The table lists the distance to the site's neighbours, change in volume per atom and maximum gap near the Fermi level of 13 copper-doped crystals, calculated with PBEsol in GPAW 26.7.0.

```
crystal     crystal structure                                                                defect  mean distance to neighbours (Å)  change in volume (%)  max. gap near the Fermi level (eV)
Ca2Br3Cl                   Pm                                            Cu-doped, cell of 24 atoms                            2.596                  −3.8                                 3.4
Cs2NaAlCl6              Fm-3m                                            Cu-doped, cell of 40 atoms                            2.908                   0.6                                 3.3
PbF2                     Immm   Cu-doped, +1.6% biaxial strain in the (110) plane, cell of 24 atoms                            2.458                  −2.1                                 2.9
LiBr                 wurtzite                                            Cu-doped, cell of 36 atoms                            2.446                  −0.7                                 2.8
SiS2                    I-42d                                            Cu-doped, cell of 24 atoms                            2.212                  −1.3                                 2.3
Ca2AsCl                  P3m1  Cu-doped, +1.5% biaxial strain in the (0001) plane, cell of 36 atoms                            2.736                   0.7                                 1.6
Zn2CdS3                  P3m1                                            Cu-doped, cell of 36 atoms                            2.259                  −2.1                                 1.3
Zn3Cd2S5                  R3m                                            Cu-doped, cell of 30 atoms                            2.297                  −0.9                                 1.2
Cd4SeS3                  P3m1                                            Cu-doped, cell of 32 atoms                            2.323                  −2.3                                 0.7
Cd2HgF6                 P-3m1                                            Cu-doped, cell of 36 atoms                            2.296                  −0.2                                 0.6
Sc2CdS4                spinel                                            Cu-doped, cell of 28 atoms                            2.323                  −2.7                                 0.6
Ge2TeS                     Cm                                            Cu-doped, cell of 32 atoms                            2.939                  −1.1                                 0.3
MnS                      R-3m                                            Cu-doped, cell of 28 atoms                            2.474                  −1.4                                 0.2
```

Of all entries, the maximum gap near the Fermi level was largest for Cu-doped Ca2Br3Cl (3.4 eV) and smallest for Cu-doped MnS (0.2 eV). Across the table, the maximum gap near the Fermi level gave no clear indication of the distance to the site's neighbours.